Effective electron mass and density for a set of crystals that contain tellurium

For 11 crystals that contain tellurium, the table gives effective electron mass and density. The values come from PBE calculations run in GPAW 26.7.0.

```
crystal,electron mass (mₑ),density (g/cm³)
Ba2TeO (P3m1),0.4,4.324
MgCdTe2 (P-4m2),0.1,4.636
Al2Cu2TeSe3 (C2),0.1,4.777
SnTe2O6 (Pa-3),0.5,4.864
Mg2CdHgTe3S (Pmm2),0.1,4.971
AlInCdTe4 (I-4),0.1,5.190
SiTeO4 (Cmmm),1.0,5.412
TaAg3Te2S2 (Cmm2),1.0,5.517
Cd4Te3Se (P3m1),0.1,5.521
ZnCd3Te4 (P-43m),0.1,5.554
Ge4SnTe5 (Cm),0.2,5.988
```

Of all entries, Ge4SnTe5 has the highest density (5.988 g/cm³) and Ba2TeO the lowest (4.324 g/cm³). Across these crystals, knowing the effective electron mass says little about the density.